# Computed values of band gap and ionisation energy for films that contain cadmium

Every value in the table below is a calculated one: Quantum ESPRESSO 7.5 was used with PBEsol to obtain the band gap and ionisation energy of 19 films that contain cadmium.

| crystal | crystal structure | film | band gap (eV) | ionisation energy (eV) |
|---|---|---|---|---|
| MgZn2CdS4(11-20) | R3m | 3.9 Å | 2.8 | 6.2 |
| ZnCdF4(010) | Cmmm | 14.0 Å | 2.7 | 8.1 |
| Mg2Zn2CdS5(11-20) | R3m | 3.9 Å | 2.6 | 6.2 |
| Zn3Cd2Se2S3(11-20) | R3m | 4.0 Å | 2.4 | 6.0 |
| Zn3Cd2S5(11-20) | R3m | 5.9 Å | 2.3 | 6.1 |
| MgCdTe2(11-20) | P3m1 | 9.1 Å | 2.0 | 5.7 |
| Zn3Cd2Te2S3(11-20) | R3m | 6.1 Å | 1.9 | 5.6 |
| Cd3Te2Se(100) | I-4m2 | 4.5 Å | 1.8 | 5.4 |
| Mg2CdO3(010) | Immm | 4.4 Å | 1.8 | 5.1 |
| CdSe(11-20) | wurtzite | 6.5 Å | 1.8 | 5.8 |
| MgZnCd3Te5(11-20) | R3m | 6.8 Å | 1.7 | 5.3 |
| ZnCd2Te3(11-20) | P3m1 | 6.7 Å | 1.6 | 5.2 |
| SrCd2Sb2(11-20) | P-3m1 | 4.7 Å | 1.3 | 4.5 |
| CdSnTeSe(11-20) | R3m | 6.4 Å | 1.3 | 4.9 |
| ZnCdHgSe3(11-20) | P3m1 | 6.3 Å | 1.2 | 5.5 |
| In4CdP4Se(11-20) | R3m | 8.4 Å | 1.2 | 5.3 |
| Ga4CdSb4S(11-20) | R3m | 4.3 Å | 1.2 | 5.0 |
| Cd2SeS(010) | Pmc2_1 | 14.6 Å | 1.0 | 5.7 |
| MnZnCdTe3(010) | Imm2 | 6.6 Å | 0.2 | 4.6 |

Of all the crystals in the table, ZnCdF4(010) has the highest ionisation energy, at 8.1 eV, and SrCd2Sb2(11-20) the lowest ionisation energy, at 4.5 eV. As a rule, though not without exceptions, the crystals whose band gap is larger also have a higher ionisation energy. Not every pair follows this pattern. Compare Mg2CdO3(010) and Cd2SeS(010): Mg2CdO3(010) has the larger band gap, 1.8 eV to 1.0 eV, and still its ionisation energy, 5.1 eV, is lower than the 5.7 eV of Cd2SeS(010).